Calculated values (PBEsol, VASP 6.6.1) of the distance to the site's neighbours and density of states near the Fermi level are tabulated for 9 point defects in crystals that contain lead.

| crystal | crystal structure | defect | mean distance to neighbours (Å) | DOS within 0.4 eV of the Fermi level (states/eV per atom) |
|---|---|---|---|---|
| Zr3Hf2Pb | P-6m2 | 8.33% Ti | 3.14 | 0.92 |
| CaNi4Si2Pb | P-6m2 | Pt-doped, cell of 32 atoms | 2.57 | 0.58 |
| NaPb3 | Cu3Au type | 8.33% In | 3.40 | 0.45 |
| SrYPb6 | Fm-3m | Ag-doped, cell of 32 atoms | 3.37 | 0.43 |
| ZrRuPb2O6 | I4mm | 16.7% N | 2.09 | 0.38 |
| BaHgPb | C2/m | 25% Sr | 3.82 | 0.36 |
| NbPbO3 | cubic perovskite | 14.3% In | 2.91 | 0.32 |
| GePb2C | R3m | 25% N | 2.40 | 0.32 |
| Au2PbP2 | Cmcm | Si-doped, cell of 30 atoms | 3.05 | 0.30 |

Of all entries, the density of states near the Fermi level is highest for Zr3Hf2Pb with 8.33% Ti, at 0.92 states/eV per atom, and lowest for Si-doped Au2PbP2, at 0.30 states/eV per atom. The distance to the site's neighbours is of no clear help in judging the density of states near the Fermi level for these crystals.